Calculated elastic constant C44 and transverse speed of sound are tabulated for 10 crystals of space group P-3m1. Calculations were done with PBE in the unnamed code.

\begin{tabular}{lrr}
\hline
crystal & C44 (GPa) & transverse speed of sound (km/s) \\
\hline
CdPb2Te2Se & 18.75 & 1.509 \\
Cd2PbSe2S & 27.43 & 1.871 \\
ScGaAu2O4 & 25.19 & 2.301 \\
SnSiO4 & 13.52 & 3.039 \\
ScGaCu2O4 & 25.34 & 3.098 \\
YGa2N3 & 73.71 & 3.314 \\
YIn2N3 & 70.38 & 3.379 \\
HfMoCN & 145.48 & 3.590 \\
BaSr2Ti3O9 & 102.80 & 4.483 \\
YAl2N3 & 118.77 & 4.865 \\
\hline
\end{tabular}

The highest elastic constant C44 is found for HfMoCN (145.48 GPa), the lowest for SnSiO4 (13.52 GPa). A higher transverse speed of sound mostly goes with a higher elastic constant C44 here. The trend is not followed by SnSiO4 and Cd2PbSe2S. The transverse speed of sound of SnSiO4 is higher (3.039 km/s, against 1.871 km/s for Cd2PbSe2S), while the elastic constant C44 of SnSiO4, at 13.52 GPa, is lower than the 27.43 GPa of Cd2PbSe2S. The 4 crystals that contain nitrogen have a mean elastic constant C44 of 102.08 GPa, the others a mean of 35.51 GPa.